## Calculated elastic constant C44, longitudinal speed of sound and density of crystals that contain antimony

For 7 crystals that contain antimony we calculated the elastic constant C44, longitudinal speed of sound and density with r2SCAN, using the unnamed plane-wave code. The results are collected in the table below.

| crystal | structure | C44 (GPa) | longitudinal speed of sound (km/s) | density (g/cm³) |
|---|---|---|---|---|
| YCd4SbO4 | P4/mmm | 33 | 4.425 | 6.7 |
| ZnAlSbSe | R3m | 27 | 4.563 | 4.6 |
| In2SbP | R-3m | 35 | 3.939 | 6.5 |
| Mo2SbAs | P-6m2 | 142 | 5.774 | 9.0 |
| In3Sb2P | I-4m2 | 29 | 3.872 | 5.4 |
| In3SbP2 | I-4m2 | 36 | 4.356 | 5.1 |
| BaCa3Sb2O | I4mm | 22 | 4.150 | 4.3 |

Of the crystals considered, Mo2SbAs has the highest elastic constant C44, at 142 GPa, whereas BaCa3Sb2O, at 22 GPa, has the lowest. In general, the density tends to be higher where the elastic constant C44 is higher. In3SbP2 and YCd4SbO4 depart from this pattern: with 36 GPa against 33 GPa, In3SbP2 has the higher elastic constant C44, yet its density of 5.1 g/cm³ is lower than the 6.7 g/cm³ found for YCd4SbO4.